**A table of band gap and ionisation energy for films with (10-10) faces that contain nitrogen**

I calculated the band gap and ionisation energy of 6 films with (10-10) faces that contain nitrogen with PBEsol, using the unnamed code, and the values are collected below.

```
crystal	crystal structure	film	band gap (eV)	ionisation energy (eV)
AcN(10-10)	wurtzite	3.7 Å	0.23	2.032
Sc2InN3(10-10)	P-3m1	14.0 Å	0.34	3.742
ScInN2(10-10)	R-3m	3.8 Å	0.44	4.443
Ga4InN5(10-10)	–	14 Å, In at the surface	0.55	4.808
AlN(10-10)	wurtzite	10.8 Å	2.69	5.722
GaN(10-10)	wurtzite	13.8 Å	1.62	5.755
```

The largest band gap I found is that of AlN(10-10) (2.69 eV). The smallest band gap is that of AcN(10-10) (0.23 eV). Most crystals with a higher ionisation energy also have a larger band gap. Compared with AlN(10-10), GaN(10-10) has a higher ionisation energy (5.755 eV against 5.722 eV) and still a band gap that is smaller (1.62 eV against 2.69 eV). For AlN(10-10) the ionisation energy is 5.722 eV and the band gap 2.69 eV. For GaN(10-10) the ionisation energy is similar at 5.755 eV, but the band gap is clearly different at 1.62 eV. Taking the 3 crystals that contain indium separately, I get a mean band gap of 0.44 eV. The other crystals average 1.51 eV.